The table lists the maximum atomic spin moment and maximum gap near the Fermi level of 10 point defects in crystals that contain silicon, calculated with LAK in VASP 6.6.1. Structures were not relaxed with the method used here but earlier, with PBEsol.

\begin{tabular}{lrrrr}
\hline
crystal & crystal structure & defect & max. spin moment of an atom (μB) & max. gap near the Fermi level (eV) \\
\hline
BaSi6N8 & Imm2 & 12.5\% C & 0.4 & 1.876 \\
Ba2SiO4 & Pnma & La-doped, cell of 28 atoms & 0.4 & 4.549 \\
Si2GeN4 & Cc & N vacancy (site 2 of 4), cell of 27 atoms & 0.2 & 1.082 \\
SiO2 & P4\_12\_12 & 12.5\% B & 0.2 & 5.658 \\
Tl2SiF6 & Fm-3m & Tl vacancy, cell of 35 atoms & 0.5 & 4.855 \\
SiGeO4 & P2\_1 & F interstitial, cell of 25 atoms & 0.6 & 3.288 \\
Ti2SiGeO8 & Immm & Ta-doped, cell of 36 atoms & 0.3 & 1.714 \\
Mg2SiGeO6 & R3 & Mg vacancy (site 1 of 2), cell of 39 atoms & 0.3 & 5.373 \\
HfSiGe2O8 & Cmmm & 12.5\% N & 0.6 & 1.995 \\
Si3N4 & I-43d & N vacancy, cell of 27 atoms & 0.1 & 2.166 \\
\hline
\end{tabular}

The maximum gap near the Fermi level ranges from 1.082 eV for the N vacancy in Si2GeN4 to 5.658 eV for SiO2 with 12.5% B. Sorting by maximum gap near the Fermi level does not bring the maximum atomic spin moment into any recognisable order for this set. Splitting the table, the 3 crystals that contain nitrogen give a mean maximum gap near the Fermi level of 1.708 eV and the remaining ones 3.919 eV.